**Crystals with the antifluorite structure compared by Young's modulus, elastic constant C11, mean nearest-neighbour distance and Debye temperature**

Below are Young's modulus, elastic constant C11, mean nearest-neighbour distance and Debye temperature for 16 crystals with the antifluorite structure. All numbers come from PET-MAD-S 1.6 calculations run in UPET 0.3.1.

```
crystal	Young's modulus (GPa)	C11 (GPa)	mean nearest-neighbour distance (Å)	elastic Debye temperature (K)
Ga2Pt	26	123.74	2.58	121.0
Zn2Pt	32	127.25	2.57	135.4
In2Au	42	79.59	2.85	144.5
Ga2Au	53	102.18	2.64	175.2
In2Pt	61	119.11	2.77	172.2
Zn2Ge	66	91.41	2.59	252.0
Zn2Si	68	97.34	2.54	287.8
Al2Pd	83	154.22	2.56	313.5
Al2Pt	92	169.98	2.56	265.3
Al2Au	103	134.65	2.61	285.6
Cd2C	103	198.46	2.52	290.0
Mg2Ge	107	119.25	2.76	451.3
Al2Cu	159	168.94	2.49	521.0
Mg2C	175	272.69	2.36	751.3
Zn2C	188	304.73	2.22	477.0
Be2C	470	538.51	1.87	1628.4
```

Between Be2C (1.87 Å) and In2Au (2.85 Å) lies the whole spread of mean nearest-neighbour distance in this table. Sorting by elastic constant C11 puts the crystals roughly, but not strictly, in order of falling mean nearest-neighbour distance. Compare Al2Au with Zn2Si. The elastic constant C11 of Al2Au is 134.65 GPa, that of Zn2Si 97.34 GPa, and yet the mean nearest-neighbour distance of Al2Au (2.61 Å) is larger than that of Zn2Si (2.54 Å). A further exception: In2Pt has the higher elastic constant C11 (119.11 GPa against 91.41 GPa for Zn2Ge), but its mean nearest-neighbour distance (2.77 Å) is larger than the 2.59 Å of Zn2Ge. Going down the group, with one element exchanged at each step, the mean nearest-neighbour distance rises every time: Al2Pt 2.56 Å, Ga2Pt 2.58 Å, In2Pt 2.77 Å.